Computed density and mean nearest-neighbour distance of selected crystals that contain niobium

Listed here are 7 crystals that contain niobium with their density and mean nearest-neighbour distance. The values were calculated with r2SCAN+rVV10, using the unnamed plane-wave code. The mean atomic mass requires no calculation beyond the formula itself.

```
crystal       structure  density (g/cm³)  mean nearest-neighbour distance (Å)  mean atomic mass (u)
Nb2Ni            I4/mcm              8.8                                2.558                 81.50
NaLiNb2Br12          Pc              4.2                                2.547                 73.41
TiNb2SnSe4S4       C2/m              5.1                                2.535                 66.38
TiNbSe2S2         P-3m1              4.9                                2.512                 60.47
KNaTaNbO6            R3              5.8                                2.069                 43.19
Nb2O5              C2/m              4.5                                1.855                 37.97
NbMoSi3C5            Cm              4.8                                1.914                 33.32
```

There is a general tendency for the mean nearest-neighbour distance to be larger in crystals with a higher mean atomic mass. Compared with NbMoSi3C5, Nb2O5 has the higher mean atomic mass (37.97 u against 33.32 u) and yet the smaller mean nearest-neighbour distance (1.855 Å against 1.914 Å).

Whether every one of these crystals can actually be made is not shown by such calculations. Some are known only on paper.